## Computed work function, density of states near the Fermi level and surface energy for a set of films that contain iridium

Calculated values (LDA, the unnamed code) of the work function, density of states near the Fermi level and surface energy are tabulated for 6 films that contain iridium.

| crystal | crystal structure | film | work function (eV) | DOS within 0.2 eV of the Fermi level (states/eV per atom) | surface energy (J/m²) |
|---|---|---|---|---|---|
| TiIrO4(100) | Cmmm | 9.5 Å | 6.162 | 0.609 | 1.78 |
| Ir5Ru(100) | C2/m | 4.4 Å | 5.686 | 1.347 | 2.90 |
| Au2PtIr(11-20) | P-6m2 | 6.9 Å | 5.393 | 0.992 | 1.85 |
| YIr2Si2(100) | I4/mmm | 12.0 Å | 4.613 | 0.506 | 2.45 |
| Al6CuIrMo(100) | I4mm | 6.0 Å | 4.576 | 0.550 | 1.59 |
| Ba2IrO4(001) | I4/mmm | 13.1 Å | 2.250 | 0.480 | 0.57 |

A tendency is seen for the density of states near the Fermi level to be higher in crystals whose work function is larger. Against the tendency, the density of states near the Fermi level of TiIrO4(100) is lower than that of Ir5Ru(100) (0.609 states/eV per atom against 1.347 states/eV per atom), although TiIrO4(100) has the larger work function (6.162 eV against 5.686 eV). Density of states near the Fermi level: maximum for Ir5Ru(100) (1.347 states/eV per atom), minimum for Ba2IrO4(001) (0.480 states/eV per atom).